# Values of change in volume per atom and maximum gap near the Fermi level for point defects in crystals that contain hafnium

Below are 17 point defects in crystals that contain hafnium. Their change in volume per atom and maximum gap near the Fermi level come from calculations with PBEsol, run in the unnamed plane-wave code.

| crystal | crystal structure | defect | change in volume (%) | max. gap near the Fermi level (eV) |
|---|---|---|---|---|
| MgHfIn2O6 | P-3m1 | Sb-doped, cell of 40 atoms | 2.10 | 0.703 |
| Zr2HfSnS2O6 | Fmm2 | Cu-doped, cell of 24 atoms | 7.07 | 0.812 |
| Hf2AlPt2Sb | I-42d | Ta-doped, cell of 24 atoms | -0.61 | 1.059 |
| Ba2HfTiO6 | Pmm2 | 16.7% N | 0.72 | 1.091 |
| ZrHfTi2O8 | Cmm2 | 25% V | -0.77 | 1.424 |
| HfSi7C8 | Pm | 6.25% N | -0.54 | 1.498 |
| BaHfN2 | P4/nmm | In-doped, cell of 32 atoms | 0.35 | 1.509 |
| ZrHfSi2O8 | Cm | Pd-doped, cell of 36 atoms | 2.53 | 1.762 |
| Hf2TiO6 | C222 | 12.5% Ag | -7.19 | 2.084 |
| Hf2CN4 | P-3m1 | Zr-doped, cell of 28 atoms | 0.21 | 2.382 |
| Hf3N2O3 | Cmcm | Ti-doped, cell of 32 atoms | -1.54 | 2.466 |
| ZrHfGe2O8 | I-4 | N-doped, cell of 24 atoms | 0.83 | 2.662 |
| HfTiO4 | P2_1 | 25% Nb | 1.66 | 2.711 |
| SrHfTiPbO6 | Pmm2 | 8.33% F | 2.01 | 2.887 |
| Hf2SiGeO8 | I-4m2 | 3.12% N | 0.46 | 3.465 |
| BaSrHf2O6 | Imm2 | 16.7% F | 2.24 | 3.918 |
| HfO2 | Pca2_1 | 12.5% Y | 2.60 | 4.314 |

For the change in volume per atom, the two ends of the range are Cu-doped Zr2HfSnS2O6 and Hf2TiO6 with 12.5% Ag. Cu-doped Zr2HfSnS2O6 sits at the top with 7.07 %, and Hf2TiO6 with 12.5% Ag sits at the bottom with -7.19 %. The change in volume per atom does not follow the maximum gap near the Fermi level in any obvious way. Neither one rises or falls with the other across the table.